This section collects density and volume per atom for 6 crystals of four elements. The values are results of PBE calculations carried out with VASP. Note on the table: the mean atomic mass follows from the formula and is not an output of the calculations.

| crystal | structure | density (g/cm³) | mean atomic mass (u) | volume per atom (Å³) |
|---|---|---|---|---|
| VMn2AlO6 | R3 | 4.7 | 28.4 | 10.0 |
| KYCr2O6 | P-6m2 | 4.6 | 32.8 | 11.8 |
| LiAlSn2O6 | P4/mmm | 4.7 | 36.7 | 12.8 |
| YAl2In3N6 | Cm | 5.5 | 47.6 | 14.4 |
| Al3GaAs3P | Amm2 | 3.7 | 50.8 | 22.9 |
| BaZnSbF | P4/nmm | 5.8 | 85.9 | 24.7 |

Every crystal occupies the same position in the order by mean atomic mass as in the order by volume per atom. The results here do not indicate whether every crystal listed can be made. Several may exist only on paper.